# Computed mean nearest-neighbour distance, effective electron mass and minimum direct gap of crystals that contain aluminium

We run optB88-vdW calculations in SIESTA on 10 crystals that contain aluminium and collect their mean nearest-neighbour distance, effective electron mass and minimum direct gap in the table below.

```
crystal    structure  mean nearest-neighbour distance (Å)  electron mass (mₑ)  minimum direct gap (eV)
AlGa2As3      P6_3mc                                 2.50                0.03                    0.345
AlIn2AsP2       P3m1                                 2.54                0.05                    0.440
AlGa2AsP2       P3m1                                 2.42                0.09                    1.052
AlGaInP3        P3m1                                 2.43                0.11                    0.769
GaAlP2         P-4m2                                 2.39                0.19                    1.742
SrAl2SnO6        R32                                 1.99                0.24                    0.509
YAlN2           P3m1                                 2.02                0.30                    2.613
NaLiAl2O4     C222_1                                 1.87                0.45                    4.098
Sc3AlN4         Imm2                                 2.06                0.48                    1.938
AlB2N3          Fmm2                                 1.53                0.62                    3.536
```

Mean nearest-neighbour distance and effective electron mass tend to pull in opposite directions here: a larger mean nearest-neighbour distance usually comes with a smaller effective electron mass. Compare Sc3AlN4 with SrAl2SnO6. With 2.06 Å against 1.99 Å, Sc3AlN4 has the larger mean nearest-neighbour distance, yet its effective electron mass of 0.48 mₑ comes out larger than the 0.24 mₑ we find for SrAl2SnO6. If we scan the effective electron mass column, AlB2N3 comes out on top and AlGa2As3 ends up at the bottom.